Here are calculated volume per atom, formation energy and density for 10 crystals that contain nitrogen. The calculations were done with PBEsol in SIESTA. The mean atomic mass is not a calculated result. It follows from the formula.

```json
[
  {"crystal": "B4P3N", "structure": "P-43m", "mean atomic mass (u)": 18.77, "volume per atom (Å³)": 10.2, "formation energy (eV/atom)": -0.414, "density (g/cm³)": 3.1},
  {"crystal": "B2PN", "structure": "P-4m2", "mean atomic mass (u)": 16.65, "volume per atom (Å³)": 8.7, "formation energy (eV/atom)": -0.522, "density (g/cm³)": 3.2},
  {"crystal": "TiAlN2", "structure": "P-4m2", "mean atomic mass (u)": 25.72, "volume per atom (Å³)": 11.3, "formation energy (eV/atom)": -1.523, "density (g/cm³)": 3.8},
  {"crystal": "LaSc6InN8", "structure": "C2/m", "mean atomic mass (u)": 39.72, "volume per atom (Å³)": 12.4, "formation energy (eV/atom)": -1.816, "density (g/cm³)": 5.3},
  {"crystal": "Sc3InN4", "structure": "Cmmm", "mean atomic mass (u)": 38.21, "volume per atom (Å³)": 11.6, "formation energy (eV/atom)": -1.727, "density (g/cm³)": 5.5},
  {"crystal": "ScAl2InN4", "structure": "R3m", "mean atomic mass (u)": 33.72, "volume per atom (Å³)": 10.2, "formation energy (eV/atom)": -1.240, "density (g/cm³)": 5.5},
  {"crystal": "TiNbN2", "structure": "P3m1", "mean atomic mass (u)": 42.20, "volume per atom (Å³)": 12.4, "formation energy (eV/atom)": -1.379, "density (g/cm³)": 5.6},
  {"crystal": "Zr2TiN3", "structure": "Immm", "mean atomic mass (u)": 45.39, "volume per atom (Å³)": 11.1, "formation energy (eV/atom)": -2.131, "density (g/cm³)": 6.8},
  {"crystal": "TiWN2", "structure": "P-3m1", "mean atomic mass (u)": 64.93, "volume per atom (Å³)": 9.7, "formation energy (eV/atom)": -1.335, "density (g/cm³)": 11.1},
  {"crystal": "Hf2TiN3", "structure": "C2/m", "mean atomic mass (u)": 74.48, "volume per atom (Å³)": 10.8, "formation energy (eV/atom)": -2.175, "density (g/cm³)": 11.4}
]
```

The highest formation energy in the table belongs to B4P3N (-0.414 eV/atom), the lowest to Hf2TiN3 (-2.175 eV/atom). I see a general tendency for a higher formation energy to go with a lower mean atomic mass. One exception is TiWN2: its formation energy is higher than that of LaSc6InN8 (-1.335 eV/atom against -1.816 eV/atom), yet its mean atomic mass is higher (64.93 u against 39.72 u). Mean formation energy: -1.709 eV/atom for the 5 crystals that contain titanium, -1.144 eV/atom for all others.